VASP 6.6.1 calculations at the PBE level gave the maximum gap near the Fermi level and maximum shift of a host atom of the 12 point defects in crystals that contain sulfur listed here.

| crystal | crystal structure | defect | max. gap near the Fermi level (eV) | max. shift of a host atom (Å) |
|---|---|---|---|---|
| Sn2SeS3 | Ima2 | Sn vacancy (next to 4 S and 2 Se), cell of 23 atoms | 0.9 | 1.062 |
| Mg2SeS | R-3m | Mg interstitial, cell of 29 atoms | 1.8 | 0.801 |
| Zn6SeS5 | Cm | S vacancy (site 4 of 5), cell of 23 atoms | 1.5 | 0.752 |
| Zn5CdS6 | P3m1 | S vacancy (site 1 of 6), cell of 35 atoms | 1.6 | 0.746 |
| NaBiS2 | R-3m | S-on-Bi antisite, cell of 28 atoms | 0.8 | 0.412 |
| TlBiS2 | R-3m | Bi-on-Tl antisite, cell of 28 atoms | 0.4 | 0.246 |
| Zr3PtS8 | R-3m | Pt-on-Zr antisite, cell of 24 atoms | 0.6 | 0.176 |
| Bi3SbTe4SeS | – | Sb-on-Bi antisite (next to 1 Se and 5 Te), sheet, cell of 20 atoms | 0.8 | 0.150 |
| AgGaS2 | I-42d | Ag vacancy, cell of 31 atoms | 1.2 | 0.136 |
| CdS | I-4m2 | Li interstitial, −0.5% biaxial strain in the (001) plane, cell of 33 atoms | 1.0 | 0.127 |
| Li5CuSO2 | P4/mmm | S-on-Cu antisite, cell of 36 atoms | 2.5 | 0.102 |
| WS2 | – | W vacancy, sheet, cell of 35 atoms | 0.7 | 0.079 |

The maximum shift of a host atom is largest for the Sn vacancy in Sn2SeS3 (1.062 Å) and smallest for the W vacancy in WS2 (0.079 Å). Across these entries, maximum gap near the Fermi level and maximum shift of a host atom vary without a clear connection. The maximum shift of a host atom averages 0.691 Å over the 4 crystals that contain selenium and 0.253 Å over all others.